### Computed values of formation energy and minimum optical phonon frequency across crystals of space group P3m1 that contain nitrogen

Calculations with optB88-vdW in CP2K were carried out for 7 crystals of space group P3m1 that contain nitrogen. The table gives the resulting formation energy and minimum optical phonon frequency.

```
crystal   formation energy (eV/atom)  min. optical phonon at Γ (cm⁻¹)
ZrHfCN                        -1.468                              155
CdSiN2                        -0.205                              121
HfTiNbN3                      -1.798                              121
ScInN2                        -0.946                              115
AlAsN2                        -0.393                               98
HgSiBiN                        0.458                               33
GaInAsN                        0.105                               25
```

In general, the minimum optical phonon frequency is lower where the formation energy is higher, with some exceptions. One departure from the trend concerns CdSiN2 and ScInN2. With a formation energy of -0.205 eV/atom, CdSiN2 lies above ScInN2 at -0.946 eV/atom, but its minimum optical phonon frequency, 121 cm⁻¹, is higher than that of ScInN2, 115 cm⁻¹. No crystal in the table exceeds the formation energy of HgSiBiN, which is 0.458 eV/atom, and none falls below that of HfTiNbN3, which is -1.798 eV/atom.